# Crystals of space group P-3m1, calculated density and volume per atom

Calculated with PBEsol in VASP: density and volume per atom for 19 crystals of space group P-3m1.

<table>
<tr><th>crystal</th><th>density (g/cm³)</th><th>volume per atom (Å³)</th></tr>
<tr><td>Sr3Hf2TiO9</td><td>6.874</td><td>13.1</td></tr>
<tr><td>La2NbCrGe6</td><td>7.458</td><td>19.1</td></tr>
<tr><td>LiCuB2C2</td><td>4.160</td><td>7.7</td></tr>
<tr><td>Ba3SrNb2O9</td><td>5.918</td><td>15.5</td></tr>
<tr><td>MgZn2Te3</td><td>6.258</td><td>23.8</td></tr>
<tr><td>CoCu2Pd3Sn6</td><td>9.019</td><td>18.7</td></tr>
<tr><td>Rb2ZnPtCl6</td><td>4.282</td><td>25.0</td></tr>
<tr><td>In6Au2Pb</td><td>9.228</td><td>25.8</td></tr>
<tr><td>Ge2Sn</td><td>5.484</td><td>26.6</td></tr>
<tr><td>AlRu3Si2</td><td>8.572</td><td>12.5</td></tr>
<tr><td>Ge3Sn</td><td>5.448</td><td>25.6</td></tr>
<tr><td>Ti2CN</td><td>5.236</td><td>9.7</td></tr>
<tr><td>In2CuCl3</td><td>4.893</td><td>22.6</td></tr>
<tr><td>YbIn2Sb2</td><td>7.177</td><td>29.9</td></tr>
<tr><td>Ba3ZnCd2</td><td>5.626</td><td>34.5</td></tr>
<tr><td>Li2Ag4O3</td><td>7.281</td><td>12.5</td></tr>
<tr><td>Li5AgCl6</td><td>2.901</td><td>16.9</td></tr>
<tr><td>Ni4Bi3Sb</td><td>11.114</td><td>18.4</td></tr>
<tr><td>Ba2HN</td><td>5.507</td><td>21.8</td></tr>
</table>

In this set, density does not follow volume per atom in any clear way. The mean atomic mass divided by the volume per atom gives the density. In u and Å³, the factor 1.6605 converts it to g/cm³. Similar volume per atom, different density: In6Au2Pb at 25.8 Å³ and 9.228 g/cm³, Ge3Sn at 25.6 Å³ and 5.448 g/cm³.